These are my r2SCAN results from VASP for 6 crystals that contain silicon, listing the transverse speed of sound, Young's modulus and density of each.

```
crystal	structure	transverse speed of sound (km/s)	Young's modulus (GPa)	density (g/cm³)
CaSi2	P4_332	3.24	70	2.5
SrMgSi	P4/nmm	3.39	83	3.0
PtSi2	Pnnm	2.99	201	8.7
Co3PtSi4	R3	3.18	236	8.8
Si3Ge5	Amm2	3.41	117	4.1
SiGeO4	F-43m	4.20	116	2.4
```

As a rough trend, the entries with a higher density also have a higher Young's modulus. One case that doesn't fit is CaSi2 compared with SiGeO4. The density of CaSi2 is 2.5 g/cm³ and that of SiGeO4 is 2.4 g/cm³, but the Young's modulus of CaSi2 (70 GPa) is lower than the 116 GPa of SiGeO4.